## Tin vacancies: outward shift of the neighbours, maximum shift of a host atom, defect formation energy and density of states near the Fermi level

This report covers 8 tin vacancies. Their outward shift of the neighbours, maximum shift of a host atom, defect formation energy and density of states near the Fermi level were obtained from LDA calculations carried out with CP2K 2026.2.

| crystal | crystal structure | defect | mean outward shift of neighbours (Å) | max. shift of a host atom (Å) | defect formation energy (eV) | DOS within 0.4 eV of the Fermi level (states/eV per atom) |
|---|---|---|---|---|---|---|
| CdSn5O6 | Pmm2 | Sn vacancy (site 3 of 3), cell of 23 atoms | 0.2 | 0.370 | 2.61 | 0.159 |
| SiGeSn | P3m1 | Sn vacancy (next to 4 Ge), cell of 23 atoms | -0.5 | 0.647 | 2.44 | 0.324 |
| Ag4SnBi | F-43m | Sn vacancy, cell of 23 atoms | 0.0 | 0.550 | 0.66 | 0.344 |
| SnGeSiC | P3m1 | Sn vacancy, cell of 35 atoms | 0.3 | 0.429 | 3.52 | 0.197 |
| Si3Sn | P-6m2 | Sn vacancy, cell of 31 atoms | -0.8 | 2.688 | 2.18 | 0.167 |
| Ge2Sn | P-3m1 | Sn vacancy, cell of 23 atoms | -0.3 | 0.474 | 2.72 | 0.265 |
| GeSn | P3m1 | Sn vacancy (site 1 of 3), cell of 23 atoms | -0.2 | 0.515 | 2.65 | 0.215 |
| SnO | P4/nmm | Sn vacancy, cell of 31 atoms | 0.2 | 0.209 | -0.81 | 0.111 |

There is a tendency in the table: a larger outward shift of the neighbours mostly comes with a smaller maximum shift of a host atom. Compare the Sn vacancy in Ag4SnBi with the Sn vacancy in Ge2Sn. Although the Sn vacancy in Ag4SnBi has a larger outward shift of the neighbours (0.0 Å versus -0.3 Å), its maximum shift of a host atom is larger (0.550 Å versus 0.474 Å). All defects here carry no charge. Their energies are given for atoms exchanged with the pure elements.